Here we present effective electron mass and volume per atom for 6 crystals of space group Cmcm, all calculated with LDA in CP2K 2026.2.

```
crystal  electron mass (mₑ)  volume per atom (Å³)
TiAl2O5                 2.3                 9.875
Ge3SO6                  0.6                14.128
CaSO4                   0.5                12.197
InCl                    0.2                26.167
InBr                    0.2                29.094
InI                     0.2                33.620
```

The volume per atom and the effective electron mass broadly move in opposite directions: where the volume per atom is larger, the effective electron mass is mostly smaller. Ge3SO6 and CaSO4 go against this trend: Ge3SO6 has the larger volume per atom of the two (14.128 Å³ against 12.197 Å³), yet its effective electron mass is larger (0.6 mₑ against 0.5 mₑ). The mean effective electron mass comes to 0.2 mₑ across the 3 crystals that contain indium, and to 1.1 mₑ across the others.

LDA usually gives volumes slightly smaller than measured, and so densities slightly too high.